Table of surface energy and electron affinity for films with (100) faces

Here are 17 films with (100) faces with their surface energy and electron affinity. Every value comes from a PBE calculation run in Quantum ESPRESSO 7.5.

| crystal | crystal structure | film | surface energy (J/m²) | electron affinity (eV) |
|---|---|---|---|---|
| SrZrO3(100) | Pnma | 5.9 Å | 0.96 | 1.8 |
| K4I2O(100) | I4/mmm | 13.4 Å | 0.17 | 1.8 |
| MgO(100) | P4_2/mnm | 5.6 Å | 0.76 | 1.9 |
| HfO2(100) | P4_2/nmc | 14.4 Å | 1.01 | 1.9 |
| ZrO2(100) | P4_2/nmc | 9.1 Å | 1.32 | 2.2 |
| Na5Br4Cl(100) | I4/mmm | 4.2 Å | 0.22 | 2.3 |
| Si3Pb2C5(100) | C2 | 15.0 Å | 1.33 | 3.1 |
| TiBrCl(100) | P4/nmm | 4.6 Å | 0.13 | 3.2 |
| YAl3N4(100) | C2/m | 4.9 Å | 2.17 | 3.4 |
| CdPb2As2(100) | Cmc2_1 | 6.7 Å | 0.40 | 3.9 |
| Ga5Sb4As(100) | I-4m2 | 8.7 Å | 0.45 | 4.1 |
| Cd2HgTe2Se(100) | I-4m2 | 9.2 Å | 0.17 | 4.3 |
| AlIn2N3(100) | Cmc2_1 | 15.4 Å | 1.42 | 4.4 |
| SrBiBrO2(100) | Cmcm | 11.7 Å | 0.78 | 4.5 |
| Al2GaP2N(100) | I-4m2 | 5.5 Å | 0.94 | 4.7 |
| SnSiO4(100) | I-4 | 8.0 Å | 0.43 | 5.4 |
| WO3(100) | P4/ncc | 13.4 Å | 0.75 | 7.5 |

Knowing the electron affinity of a crystal here tells you little about its surface energy.